Below are 6 oxygen-doped crystals with their distance to the site's neighbours, gap between filled and empty levels and change in volume per atom. All values were calculated with r2SCAN+rVV10 using VASP 6.6.1.

```
crystal,crystal structure,defect,mean distance to neighbours (Å),gap between filled and empty levels (eV),change in volume (%)
GeSe,Pnma,"O-doped, cell of 32 atoms",1.999,1.16,-1.6
C,R-3m,"O-doped, cell of 32 atoms",1.484,0.39,-0.9
ReNCl4,I4,"O-doped, cell of 24 atoms",1.707,0.13,0.5
GaIn3N4,P3m1,"O-doped, cell of 32 atoms",2.139,0.00,0.5
YSc2N3,Pmmm,"O-doped, cell of 24 atoms",2.375,0.00,-0.4
Sc2AlN3,P-3m1,"O-doped, cell of 24 atoms",2.211,0.00,-0.4
```

As a tendency, a larger change in volume per atom goes with a smaller gap between filled and empty levels. O-doped ReNCl4 and O-doped YSc2N3 run against this: O-doped ReNCl4 has the larger change in volume per atom (0.5 % against -0.4 %), yet its gap between filled and empty levels is larger, 0.13 eV against 0.00 eV.